Here are 12 point defects in crystals that contain tellurium, each with its density of states near the Fermi level and distance to the site's neighbours. None of these numbers is measured. They come from PBEsol calculations that I ran in GPAW 26.7.0.

| crystal | crystal structure | defect | DOS within 0.4 eV of the Fermi level (states/eV per atom) | mean distance to neighbours (Å) |
|---|---|---|---|---|
| Ti3Te2Se2 | Pm | 25% Br | 0.634 | 2.675 |
| LuTe | NiAs type | 25% I | 0.611 | 3.117 |
| TaTeF2 | P4/mmm | Br-doped, cell of 32 atoms | 0.555 | 2.684 |
| MoTe2 | – | 12.5% Bi, sheet | 0.417 | 3.081 |
| Hf2TeSe2S | – | 25% Nb, sheet | 0.353 | 2.633 |
| ScTaGe2Te2 | P4mm | Bi-doped, cell of 24 atoms | 0.332 | 2.897 |
| CuTe | – | Sb-doped, sheet, cell of 32 atoms | 0.319 | 2.677 |
| SnTe2 | Pa-3 | Br-doped, cell of 24 atoms | 0.292 | 3.121 |
| In2GeTe4 | – | 6.25% Cl, sheet | 0.243 | 3.095 |
| SnPbTe2 | Pmma | 25% In | 0.229 | 3.177 |
| HfTeSe | – | 8.33% As, sheet | 0.194 | 2.621 |
| CdPbTe2 | R-3m | 14.3% Al | 0.183 | 2.896 |

Of all the crystals in the table, Ti3Te2Se2 with 25% Br has the highest density of states near the Fermi level, 0.634 states/eV per atom. The lowest density of states near the Fermi level, 0.183 states/eV per atom, belongs to CdPbTe2 with 14.3% Al. Knowing the distance to the site's neighbours of a crystal in this table does not help much in guessing its density of states near the Fermi level. With a distance to the site's neighbours of 2.684 Å for Br-doped TaTeF2 and 2.677 Å for Sb-doped CuTe, the two are nearly alike in that respect. Their densities of states near the Fermi level, 0.555 states/eV per atom and 0.319 states/eV per atom, are not.